**Table of ionisation energy, surface energy, band gap and electron affinity for films that contain oxygen**

For 10 films that contain oxygen, ionisation energy, surface energy, band gap and electron affinity were calculated with PBEsol using VASP. The results are listed below.

| crystal | crystal structure | film | ionisation energy (eV) | surface energy (J/m²) | band gap (eV) | electron affinity (eV) |
|---|---|---|---|---|---|---|
| LaNbO4(010) | C2/c | 5.7 Å | 6.842 | 1.0 | 4.179 | 2.663 |
| Li4SiGeO6(010) | Cm | 14.2 Å | 6.039 | 0.6 | 4.138 | 1.901 |
| Li2SiO3(110) | Cmc2_1 | 4.7 Å | 5.670 | 1.0 | 3.937 | 1.733 |
| LaTaO4(110) | Cmc2_1 | 11.4 Å | 5.760 | 0.9 | 3.936 | 1.824 |
| NaTaO3(11-20) | R3c | 5.5 Å | 5.758 | 1.0 | 3.835 | 1.923 |
| TiO2(110) | Pbcn | 3.5 Å | 7.677 | 0.7 | 3.181 | 4.497 |
| BiVO4(100) | P4/nbm | 5.6 Å | 7.540 | 0.2 | 2.414 | 5.125 |
| InAgO2(11-20) | R-3m | 4.9 Å | 5.149 | 1.0 | 0.656 | 4.494 |
| CaMnO3(100) | Pnma | 10.6 Å | 5.476 | 1.1 | 0.350 | 5.127 |
| Ca2PtO4(100) | Pbam | 5.7 Å | 3.940 | 1.8 | 0.318 | 3.622 |

Ionisation energy and surface energy tend to move in opposite directions: where ionisation energy is higher, surface energy is usually lower. Compare LaNbO4(010) and LaTaO4(110): LaNbO4(010) has the higher ionisation energy (6.842 eV, 5.760 eV), yet its surface energy of 1.0 J/m² is higher than that of LaTaO4(110), 0.9 J/m². At the top of the ionisation energy range is TiO2(110) with 7.677 eV. At the bottom is Ca2PtO4(100) with 3.940 eV.